This table gives electronic permittivity and volume per atom for 6 crystals that contain hydrogen. Calculations done in ABINIT 10.8.3 at the PBE level.

```
crystal     structure  electronic relative permittivity  volume per atom (Å³)
LiH         rock salt                              4.38                 8.070
BaCaRe2H18      P-3m1                              4.04                 9.389
NaAlH4         I4_1/a                              3.22                11.706
NaH         rock salt                              3.15                14.311
KH          rock salt                              2.73                23.132
KBH4            F-43m                              2.29                12.637
```

Crystals with a larger volume per atom mostly have a lower electronic permittivity. Not without exceptions. One case that does not fit: NaH against KBH4. The volume per atom of NaH is larger (14.311 Å³ against 12.637 Å³). Its electronic permittivity is higher (3.15 against 2.29). Largest value of electronic permittivity is for LiH (4.38). Smallest is for KBH4 (2.29). Down the group, electronic permittivity goes down every step: LiH 4.38, NaH 3.15, KH 2.73.